### Crystals of space group I4mm: calculated density of states near the Fermi level and net spin moment per atom

Calculations with LDA in SIESTA provide the density of states near the Fermi level and net spin moment per atom of the 8 crystals of space group I4mm compiled below. Before these calculations, all structures were relaxed with PBE.

| crystal | DOS within 0.2 eV of the Fermi level (states/eV per atom) | net moment per atom (μB) |
|---|---|---|
| NiCuRh | 1.44 | 0.383 |
| FeCoNi | 1.19 | 1.602 |
| Fe2Co2Au3 | 1.09 | 1.297 |
| Fe2Co2Ni3 | 1.09 | 1.426 |
| Fe2Co2Pd3 | 0.93 | 1.450 |
| Fe2Co2Pt3 | 0.92 | 1.440 |
| Fe2NiNO | 0.89 | 1.352 |
| SrCaVO4 | 0.33 | 0.113 |

Among the entries, the largest net spin moment per atom belongs to FeCoNi, at 1.602 μB, and the smallest to SrCaVO4, at 0.113 μB. In this set, net spin moment per atom and density of states near the Fermi level do not appear to be related in any clear way.